### Computed surface energy and mean nearest-neighbour distance for a set of films that contain titanium

Listed below are 6 films that contain titanium with their surface energy and mean nearest-neighbour distance. All values were computed with MACE-MPA-0+D3(BJ) using MACE 0.3.16.

\begin{tabular}{lrrrr}
\hline
crystal & crystal structure & film & surface energy (J/m²) & mean nearest-neighbour distance (Å) \\
\hline
TiO2(11-20) & P6\_222 & 6.7 Å & 0.655 & 1.825 \\
KLaTiO4(100) & P4/nmm & 7.6 Å & 1.064 & 2.097 \\
CdTiO3(10-11) & R-3 & 4.3 Å & 1.198 & 1.896 \\
MgTi2O5(001) & Cmcm & 5.1 Å & 1.504 & 1.823 \\
TiSiN2O(010) & Cc & 5.8 Å & 1.558 & 1.685 \\
TiGe2O6(001) & C2 & 5.9 Å & 1.623 & 1.716 \\
\hline
\end{tabular}

TiGe2O6(001) shows the highest surface energy of the set, 1.623 J/m², and TiO2(11-20) the lowest, 0.655 J/m². A higher surface energy generally goes with a smaller mean nearest-neighbour distance. The trend does not hold for KLaTiO4(100) against TiO2(11-20). Although KLaTiO4(100) has a higher surface energy, 1.064 J/m² compared with 0.655 J/m², its mean nearest-neighbour distance of 2.097 Å is larger than the 1.825 Å of TiO2(11-20).